## Calculated density of states near the Fermi level and formation energy of crystals of space group I4/mmm

Each row of the table is one of 7 crystals of space group I4/mmm. The columns give density of states near the Fermi level and formation energy, calculated with GAM and the program VASP.

| crystal | DOS within 0.2 eV of the Fermi level (states/eV per atom) | formation energy (eV/atom) |
|---|---|---|
| ZrNb2CN2 | 0.38 | -0.3591 |
| Nb2MoCN2 | 0.51 | -0.0220 |
| TiNb2CN2 | 0.32 | -0.4177 |
| InCo4Sn2Sb | 0.84 | 0.6494 |
| Sc2Zn4FeGe2 | 0.52 | -0.0475 |
| Sc2Al4FeGe2 | 0.42 | -0.1895 |
| Sc2Ga4FeGe2 | 0.40 | -0.3280 |

The density of states near the Fermi level ranges from 0.32 states/eV per atom for TiNb2CN2 to 0.84 states/eV per atom for InCo4Sn2Sb. So InCo4Sn2Sb has the highest value, and TiNb2CN2 has the lowest. There is a general trend between the density of states near the Fermi level and the formation energy. It is not strict, but a higher density of states near the Fermi level mostly means a higher formation energy. An example against the trend is Sc2Zn4FeGe2 compared with Nb2MoCN2. With 0.52 states/eV per atom against 0.51 states/eV per atom, Sc2Zn4FeGe2 has the higher density of states near the Fermi level. Its formation energy, however, is lower: -0.0475 eV/atom against -0.0220 eV/atom. The calculations describe the crystals, but not whether they can be made. Some of these crystals have never existed outside of calculations.